Listed here are 16 films that contain nickel with their work function, density of states near the Fermi level and net spin moment per atom. The values were calculated with PBE, using SIESTA 5.4.2. The crystal structures had previously been relaxed with PBEsol.

| crystal | crystal structure | film | work function (eV) | DOS within 0.2 eV of the Fermi level (states/eV per atom) | net moment per atom (μB) |
|---|---|---|---|---|---|
| Mn2NiPd(110) | – | 8 Å, Mn at the surface | 4.30 | 0.545 | 2.192 |
| Mn2ZnNi(110) | P4/mmm | 8.2 Å | 4.13 | 0.602 | 1.972 |
| MnNi(110) | CsCl type | 8.1 Å | 4.38 | 0.606 | 2.166 |
| FeNi(110) | P4/mmm | 3.5 Å | 4.39 | 0.973 | 1.813 |
| Fe5Ni2(100) | C2/m | 8.2 Å | 4.26 | 1.019 | 2.071 |
| Fe3Ni2(110) | C2/m | 3.7 Å | 4.15 | 1.027 | 1.971 |
| MnFeNi2(100) | I-4m2 | 5.2 Å | 4.36 | 1.102 | 1.884 |
| Fe2Ni(10-11) | CdI2 type | 9.9 Å | 4.65 | 1.106 | 2.013 |
| Co2NiCu(100) | I4/mmm | 3.4 Å | 4.49 | 1.126 | 1.074 |
| Fe2Ni3(001) | – | 9 Å, Fe at the surface | 4.39 | 1.222 | 1.498 |
| FeNi3(100) | Pmmn | 4.0 Å | 4.65 | 1.227 | 1.232 |
| CoNiPt(100) | P4/nmm | 3.9 Å | 4.46 | 1.345 | 0.998 |
| Ni3Au2(10-11) | R-3m | 9.4 Å | 4.88 | 1.366 | 0.352 |
| NiAg(110) | CsCl type | 12.7 Å | 4.52 | 1.367 | 0.186 |
| NiPd(11-20) | R-3m | 8.0 Å | 4.40 | 1.596 | 0.553 |
| Ni2Pt(10-11) | P-3m1 | 4.3 Å | 4.78 | 1.717 | 0.605 |

A larger net spin moment per atom generally goes with a lower density of states near the Fermi level in this table, with some exceptions. One exception is Fe2Ni(10-11): its net spin moment per atom of 2.013 μB is larger than the 1.813 μB of FeNi(110), but its density of states near the Fermi level, 1.106 states/eV per atom, is higher than that of FeNi(110), 0.973 states/eV per atom. At one end of the range stands Ni2Pt(10-11), with a density of states near the Fermi level of 1.717 states/eV per atom. At the other stands Mn2NiPd(110), with 0.545 states/eV per atom.